Calculated formation energy, lattice parameter a and density of states near the Fermi level for crystals of space group P2/m

What follows are calculated formation energy, lattice parameter a and density of states near the Fermi level for 12 crystals of space group P2/m. I did the calculations in Quantum ESPRESSO 7.5 at the rev-vdW-DF2 level.

```
crystal  formation energy (eV/atom)   a (Å)  DOS within 0.2 eV of the Fermi level (states/eV per atom)
PdPtS4                       -0.399  4.7096                                                       0.22
PtReS4                       -0.360  5.1293                                                       0.55
PtMoS4                       -0.472  5.2473                                                       0.56
PtReSe4                      -0.141  5.3863                                                       0.59
PtMoSe4                      -0.264  5.4830                                                       0.60
MoSnS4                       -0.548  5.5108                                                       0.39
TaSnS4                       -0.805  5.7188                                                       0.42
ZrPdSe4                      -0.737  5.9158                                                       0.30
TaPtSe4                      -0.463  5.9315                                                       0.55
MoSnTe4                      -0.077  6.1696                                                       0.65
WSnTe4                        0.019  6.2134                                                       0.52
ZrTiTe4                      -0.798  6.5875                                                       0.37
```

ZrTiTe4 comes out on top in lattice parameter a at 6.5875 Å, while PdPtS4 sits at the bottom with 4.7096 Å. I looked for a trend between formation energy and lattice parameter a, but the values look scattered. Among the 3 crystals that contain tellurium, the mean lattice parameter a is 6.3235 Å, compared with 5.4480 Å for the remaining ones.